Crystals of space group I-4m2 that contain nitrogen and their calculated elastic constant C33, transverse speed of sound, elastic constant C13 and elastic constant C44

Calculations with PET-OMAD-S in UPET 0.3.1 supply the elastic constant C33, transverse speed of sound, elastic constant C13 and elastic constant C44 of the 8 crystals of space group I-4m2 that contain nitrogen shown below.

| crystal | C33 (GPa) | transverse speed of sound (km/s) | C13 (GPa) | C44 (GPa) |
|---|---|---|---|---|
| TaMoN | 418.1 | 3.3 | 196.5 | 115 |
| Al2InN3 | 225.5 | 4.1 | 142.7 | 114 |
| Al2GaIn2N5 | 219.6 | 3.7 | 134.9 | 100 |
| La3Ge2N3O4 | 330.6 | 3.8 | 135.6 | 96 |
| HfMoN | 245.7 | 2.8 | 175.2 | 94 |
| Al3AsN2 | 177.5 | 3.8 | 116.5 | 85 |
| ScAl2In2N5 | 203.9 | 3.6 | 131.2 | 83 |
| Al2InAs2N | 95.0 | 2.7 | 71.6 | 41 |

The highest elastic constant C13 in the table belongs to TaMoN (196.5 GPa). The lowest is that of Al2InAs2N (71.6 GPa). In general, a higher elastic constant C13 is accompanied by a higher elastic constant C33, though the relation is not strict. An exception is found in Al2InN3 and La3Ge2N3O4. The elastic constant C13 of Al2InN3 is higher (142.7 GPa against 135.6 GPa), but its elastic constant C33, at 225.5 GPa, is lower than that of La3Ge2N3O4, at 330.6 GPa.